# The effective hole mass, effective electron mass and band gap of crystals of three elements

This table gives the effective hole mass, effective electron mass and band gap for 8 crystals of three elements. The values come from calculations with LDA+SOC, done in GPAW 26.7.0. All structures had first been relaxed with r2SCAN. The mean atomic mass in the table was not calculated. It is taken from the formula.

```
crystal	hole mass (mₑ)	electron mass (mₑ)	band gap (eV)	mean atomic mass (u)
Na3BS3 (C2/c)	1.78	1.39	2.38	25.14
InBN2 (P-4m2)	0.31	0.17	0.82	38.41
Na3BSe3 (C2/c)	1.42	1.32	1.92	45.24
Ga2AsP (Pmn2_1)	0.13	0.06	0.86	61.34
KSnP (P6_3mc)	0.37	0.13	0.66	62.93
Al2TeSe4 (I4/m)	1.03	0.62	1.26	71.06
KGeI3 (R3m)	0.25	0.26	0.90	98.49
CsGeI3 (R3m)	0.17	0.24	0.78	117.25
```

The band gap is largest for Na3BS3, with 2.38 eV. It is smallest for KSnP, with 0.66 eV. As a tendency, the effective electron mass is larger in crystals whose band gap is larger. This does not hold for every pair. Compare Ga2AsP with CsGeI3. The band gap is larger for Ga2AsP (0.86 eV) than for CsGeI3 (0.78 eV). Still, the effective electron mass of Ga2AsP is smaller, at 0.06 mₑ against 0.24 mₑ. The mean band gap is 1.71 eV for the 3 crystals that contain boron. It is 0.89 eV for the remaining crystals.